The table below lists the maximum zone-centre phonon frequency without LO shift, mean nearest-neighbour distance and minimum optical phonon frequency of 14 crystals that contain arsenic, as calculated with SevenNet-0 in SevenNet.

| crystal | structure | max. phonon at Γ, no LO shift (cm⁻¹) | mean nearest-neighbour distance (Å) | min. optical phonon at Γ (cm⁻¹) |
|---|---|---|---|---|
| KAsCO | R3m | 1943 | 1.784 | -27.4 |
| Al3BAs2P2 | Pmm2 | 614 | 2.276 | 87.1 |
| Co2As2PCl | P2_1 | 356 | 2.291 | 81.7 |
| Al3SbAs2 | Cm | 318 | 2.507 | 57.0 |
| AlGaSbAs | Pmm2 | 302 | 2.552 | 78.4 |
| AlGaInAs3 | Cm | 302 | 2.513 | 66.3 |
| Al2Ga2Sb3As | Cm | 292 | 2.586 | 52.6 |
| In8Sb3As2P3 | Pm | 284 | 2.651 | 37.8 |
| TiGaInAs3 | P3m1 | 250 | 2.504 | 35.7 |
| BaNi2GeAs | C2/m | 247 | 2.536 | 34.2 |
| Ga2InAs3 | Imm2 | 215 | 2.521 | 64.1 |
| GaIn4Sb3As2 | I-4m2 | 208 | 2.734 | 32.2 |
| ZrCoAs | half-Heusler | 203 | 2.542 | 150.1 |
| Na3As | P6_3/mmc | 189 | 2.977 | 56.9 |

Of the crystals in the table, Na3As had the largest mean nearest-neighbour distance, at 2.977 Å, and KAsCO the smallest, at 1.784 Å. The maximum zone-centre phonon frequency without LO shift and the mean nearest-neighbour distance generally moved in opposite directions: a higher maximum zone-centre phonon frequency without LO shift mostly went with a smaller mean nearest-neighbour distance. This tendency did not hold for Al2Ga2Sb3As and Ga2InAs3. Although Al2Ga2Sb3As had the higher maximum zone-centre phonon frequency without LO shift (292 cm⁻¹ against 215 cm⁻¹), its mean nearest-neighbour distance of 2.586 Å was larger than the 2.521 Å of Ga2InAs3. Negative entries in the phonon table marked imaginary frequencies. Where one appeared, the structure was not stable in the form that had been computed.